The following table holds the longitudinal speed of sound, transverse speed of sound and elastic constant C44 of 16 crystals that contain selenium. Each value was obtained from an LDA calculation in GPAW 26.7.0.

```json
[
  {"crystal": "GaTlSe2", "structure": "I4/mcm", "longitudinal speed of sound (km/s)": 2.9, "transverse speed of sound (km/s)": 1.59, "C44 (GPa)": 17.8},
  {"crystal": "ZnHgSeS", "structure": "P3m1", "longitudinal speed of sound (km/s)": 3.7, "transverse speed of sound (km/s)": 1.77, "C44 (GPa)": 19.2},
  {"crystal": "Na3PSe4", "structure": "I-43m", "longitudinal speed of sound (km/s)": 3.2, "transverse speed of sound (km/s)": 1.47, "C44 (GPa)": 5.8},
  {"crystal": "CdSe", "structure": "wurtzite", "longitudinal speed of sound (km/s)": 3.7, "transverse speed of sound (km/s)": 1.66, "C44 (GPa)": 13.8},
  {"crystal": "SnSe", "structure": "rock salt", "longitudinal speed of sound (km/s)": 4.1, "transverse speed of sound (km/s)": 2.33, "C44 (GPa)": 19.8},
  {"crystal": "GeSe", "structure": "rock salt", "longitudinal speed of sound (km/s)": 4.8, "transverse speed of sound (km/s)": 2.94, "C44 (GPa)": 33.2},
  {"crystal": "Cu3AsSe4", "structure": "P-43m", "longitudinal speed of sound (km/s)": 4.3, "transverse speed of sound (km/s)": 1.88, "C44 (GPa)": 26.5},
  {"crystal": "Na3BiSe4", "structure": "I-43m", "longitudinal speed of sound (km/s)": 2.5, "transverse speed of sound (km/s)": 1.05, "C44 (GPa)": 4.5},
  {"crystal": "MgZnSe2", "structure": "P3m1", "longitudinal speed of sound (km/s)": 4.4, "transverse speed of sound (km/s)": 2.15, "C44 (GPa)": 16.1},
  {"crystal": "BeCd2Se3", "structure": "I-4m2", "longitudinal speed of sound (km/s)": 4.1, "transverse speed of sound (km/s)": 2.01, "C44 (GPa)": 29.0},
  {"crystal": "CdPb2Se3", "structure": "P-3m1", "longitudinal speed of sound (km/s)": 3.5, "transverse speed of sound (km/s)": 1.76, "C44 (GPa)": 34.1},
  {"crystal": "ZnGaInSe4", "structure": "I-4", "longitudinal speed of sound (km/s)": 3.7, "transverse speed of sound (km/s)": 2.07, "C44 (GPa)": 29.9},
  {"crystal": "ZnCdSe2", "structure": "P-4m2", "longitudinal speed of sound (km/s)": 4.1, "transverse speed of sound (km/s)": 1.98, "C44 (GPa)": 31.6},
  {"crystal": "CdSe", "structure": "zinc blende", "longitudinal speed of sound (km/s)": 3.7, "transverse speed of sound (km/s)": 1.69, "C44 (GPa)": 24.4},
  {"crystal": "SiSe2", "structure": "I-42d", "longitudinal speed of sound (km/s)": 3.4, "transverse speed of sound (km/s)": 1.94, "C44 (GPa)": 31.5},
  {"crystal": "CsLiSe", "structure": "P4/nmm", "longitudinal speed of sound (km/s)": 3.1, "transverse speed of sound (km/s)": 1.78, "C44 (GPa)": 11.8}
]
```

As a rule, a higher transverse speed of sound goes with a higher longitudinal speed of sound, though the rule need not hold for every pair. One exception is ZnGaInSe4. Its transverse speed of sound of 2.07 km/s exceeds the 1.88 km/s of Cu3AsSe4, but its longitudinal speed of sound (3.7 km/s) is lower than that of Cu3AsSe4 (4.3 km/s). At 4.8 km/s, the longitudinal speed of sound of GeSe is the highest in the table. At the other end stands Na3BiSe4, with 2.5 km/s.